# Table of calculated density of states near the Fermi level and work function for films that contain hafnium

For 17 films that contain hafnium, the density of states near the Fermi level and work function were calculated with PBEsol using SIESTA. The results are collected in the following table. The geometries were taken from an earlier relaxation carried out with r2SCAN.

| crystal | crystal structure | film | DOS within 0.2 eV of the Fermi level (states/eV per atom) | work function (eV) |
|---|---|---|---|---|
| HfTi3(0001) | P6_3/mmc | 9.3 Å | 1.59 | 3.86 |
| HfVSi(100) | P4/nmm | 9.1 Å | 0.85 | 3.76 |
| HfNi2Si2(100) | I4/mmm | 5.6 Å | 0.75 | 4.43 |
| BaHfAs2(11-20) | R-3m | 6.0 Å | 0.60 | 3.04 |
| HfTiSi3Ge(100) | C2 | 6.5 Å | 0.56 | 4.02 |
| HfAlNi(10-10) | P-62m | 17.7 Å | 0.53 | 3.56 |
| Hf2CN(11-20) | R-3m | 4.8 Å | 0.53 | 3.11 |
| Hf4N3(100) | I4/mmm | 6.7 Å | 0.52 | 2.42 |
| HfNiGe2(100) | Pmn2_1 | 3.9 Å | 0.51 | 4.80 |
| HfTaN2(11-20) | P-6m2 | 9.0 Å | 0.49 | 3.72 |
| HfTa2Ge6(001) | C222 | 20.5 Å | 0.47 | 4.17 |
| HfTiNbN3(11-20) | P3m1 | 9.3 Å | 0.46 | 2.87 |
| HfSi(100) | Pnma | 13.7 Å | 0.46 | 2.43 |
| ZrHf3Ti2N6(100) | C2/m | 9.4 Å | 0.37 | 2.75 |
| HfNi3(0001) | R-3m | 19.0 Å | 0.25 | 4.33 |
| ZrHf2CN2(110) | I4mm | 9.1 Å | 0.19 | 2.44 |
| Hf2TiC3(110) | I4/mmm | 9.0 Å | 0.17 | 3.97 |

No crystal in the table exceeds the density of states near the Fermi level of HfTi3(0001), which is 1.59 states/eV per atom, and none falls below that of Hf2TiC3(110), which is 0.17 states/eV per atom. In this table, the density of states near the Fermi level shows no clear dependence on the work function. Dividing the table into the 3 crystals that contain carbon and the remainder gives mean densities of states near the Fermi level of 0.30 states/eV per atom and 0.60 states/eV per atom, respectively.